Minimum optical phonon frequency, elastic constant C11, density and Young's modulus computed for crystals that contain copper

9 crystals that contain copper were calculated with PET-MAD-S 1.6+D3(BJ) in UPET. The table gives their minimum optical phonon frequency, elastic constant C11, density and Young's modulus.

| crystal | structure | min. optical phonon at Γ (cm⁻¹) | C11 (GPa) | density (g/cm³) | Young's modulus (GPa) |
|---|---|---|---|---|---|
| GaCu2BSe4 | I-4 | 66.5 | 109.1 | 5.7 | 95.43 |
| Cu2AgPSe4 | I-42m | 23.0 | 87.5 | 5.7 | 52.99 |
| CuBiPCl | P3m1 | 52.5 | 72.7 | 5.5 | 41.12 |
| CdCu2SiSe4 | I-42m | 43.0 | 87.7 | 5.5 | 63.18 |
| In3CuP2Te2 | P-4m2 | 46.7 | 95.8 | 5.5 | 63.91 |
| GaCuTeS | R3m | 53.1 | 112.9 | 5.4 | 72.61 |
| Cu2HgSiS4 | I-42m | 42.6 | 105.0 | 5.3 | 74.64 |
| AlCuTe2 | P3m1 | 42.1 | 85.6 | 5.3 | 55.87 |
| GaCd2CuS4 | I-42m | 58.7 | 84.4 | 4.7 | 59.34 |

- A higher Young's modulus tends to go with a higher elastic constant C11 in this set.
- Compare GaCd2CuS4 with Cu2AgPSe4: Young's modulus 59.34 GPa and 52.99 GPa, elastic constant C11 84.4 GPa and 87.5 GPa. Here the higher Young's modulus comes with the lower elastic constant C11.
- The 3 crystals that contain phosphorus have a mean Young's modulus of 52.67 GPa, the others one of 70.18 GPa.
- The Young's modulus is highest for GaCu2BSe4 at 95.43 GPa and lowest for CuBiPCl at 41.12 GPa.